Calculated mean nearest-neighbour distance, formation energy and density of crystals of space group I4/mmm

Listed below are 11 crystals of space group I4/mmm together with their mean nearest-neighbour distance, formation energy and density, as calculated in SevenNet 0.13.0 at the SevenNet-0 level. Bear in mind that the mean atomic mass is a property of the formula alone and not an output of the calculations.

```
crystal    mean nearest-neighbour distance (Å)  formation energy (eV/atom)  mean atomic mass (u)  density (g/cm³)
Sr2CaMgF8                               2.3237                      −3.709                  32.6              3.8
Zr2TiO6                                 2.1751                      −3.130                  36.3              5.6
Ba4SrO5                                 2.6764                      −2.583                  71.7              5.6
Ba4CdO5                                 2.4914                      −2.221                  74.2              6.0
Sc2AlN3                                 2.0938                      −1.629                  26.5              4.2
K2ReI4Cl2                               2.8596                      −0.982                  93.7              4.1
LaPd2Si2                                2.6209                      −0.954                  81.6              7.3
EuPd2Si2                                2.6149                      −0.839                  84.2              7.7
SrPd2As2                                2.7391                      −0.786                  90.1              7.3
CaNi2As2                                2.5251                      −0.685                  61.5              6.1
TaW2Mo2                                 2.7243                      −0.133                 148.1             14.8
```

Of the crystals listed, TaW2Mo2 has the highest density (14.8 g/cm³) and Sr2CaMgF8 the lowest (3.8 g/cm³). As a general trend, a crystal with a higher density tends to have a higher formation energy too.

Compare Zr2TiO6 with K2ReI4Cl2. The density is 5.6 g/cm³ for Zr2TiO6 and 4.1 g/cm³ for K2ReI4Cl2, so Zr2TiO6 has the higher density, but its formation energy is lower: −3.130 eV/atom against −0.982 eV/atom. Compare also EuPd2Si2 with CaNi2As2. Of the two, EuPd2Si2 has the higher density, 7.7 g/cm³ as opposed to 6.1 g/cm³, and yet the lower formation energy, −0.839 eV/atom as opposed to −0.685 eV/atom. The crystals Ba4CdO5 and CaNi2As2 have nearly the same density (6.0 g/cm³ and 6.1 g/cm³) but clearly different formation energies (−2.221 eV/atom and −0.685 eV/atom).